Mean nearest-neighbour distance and density of crystals that contain vanadium

For 11 crystals that contain vanadium, the table gives the mean nearest-neighbour distance and density. These are calculated values, obtained with vdW-DF3-opt2 in Quantum ESPRESSO. The mean atomic mass is not a result of the calculations. It follows directly from the formula of each crystal.

| crystal | mean atomic mass (u) | mean nearest-neighbour distance (Å) | density (g/cm³) |
|---|---|---|---|
| VB (Cmcm) | 30.88 | 2.01 | 5.7 |
| V3B2 (P4/mbm) | 34.89 | 2.08 | 6.0 |
| V3MoSi2 (Fmm2) | 50.82 | 2.47 | 6.3 |
| V3Cr (Fm-3m) | 51.21 | 2.54 | 6.8 |
| VCr (CsCl type) | 51.47 | 2.50 | 7.1 |
| VGa (Cmcm) | 60.33 | 2.52 | 7.2 |
| VCr3 (Fm-3m) | 51.73 | 2.48 | 7.4 |
| VPd2 (Immm) | 87.93 | 2.68 | 10.3 |
| TaV (P4/nmm) | 115.95 | 2.67 | 12.4 |
| TaV (CsCl type) | 115.95 | 2.72 | 12.4 |
| VPt2 (Immm) | 147.03 | 2.69 | 17.0 |

As a rule of thumb, a larger mean nearest-neighbour distance goes with a higher mean atomic mass in this table, with some exceptions. V3Cr and VCr3 go against the tendency. Although the mean nearest-neighbour distance of V3Cr is larger (2.54 Å versus 2.48 Å), its mean atomic mass is lower than that of VCr3 (51.21 u versus 51.73 u).